Crystals of space group R3m compared by elastic constant C33, transverse speed of sound and elastic constant C12

For 16 crystals of space group R3m, the table gives the elastic constant C33, transverse speed of sound and elastic constant C12 that PET-MAD-S 1.6 calculations in UPET 0.3.1 yield.

```
crystal,C33 (GPa),transverse speed of sound (km/s),C12 (GPa)
ScAl2GaN4,562.7,5.63,139
TiMoN2,441.7,2.50,145
TaNb3VN5,332.1,3.06,173
AlB4As2P3,319.3,5.20,43
ZrTiCS,312.8,4.50,78
Ga3In2P5,152.3,3.04,45
CuAgSn,149.3,1.67,64
AlInAs2,119.6,2.55,42
Zn3Cd5SeS7,113.7,2.06,47
ZnPtAs2,104.9,1.20,67
ZnHg4S5,101.0,1.50,45
Cd2SnPb2S5,94.4,1.92,50
TiRe3Te4S4,85.4,1.81,59
Cd5Te2Se2S,74.3,1.67,33
Mg2Cd2Te3Se,65.0,1.68,29
NaSbTeSe,43.8,1.85,21
```

The lowest transverse speed of sound belongs to ZnPtAs2 (1.20 km/s), the highest transverse speed of sound to ScAl2GaN4 (5.63 km/s). As a rule, the transverse speed of sound is higher where the elastic constant C33 is higher. ZnPtAs2 runs against this tendency: its elastic constant C33 is higher than that of NaSbTeSe (104.9 GPa against 43.8 GPa), yet its transverse speed of sound is lower (1.20 km/s against 1.85 km/s). The comparison of CuAgSn with Cd2SnPb2S5 shows the same kind of departure. With 149.3 GPa against 94.4 GPa, CuAgSn has the higher elastic constant C33, but its transverse speed of sound of 1.67 km/s is lower than that of Cd2SnPb2S5, which is 1.92 km/s. Splitting the table, we find a mean transverse speed of sound of 4.46 km/s for the 3 crystals that contain aluminium and of 2.19 km/s for all others.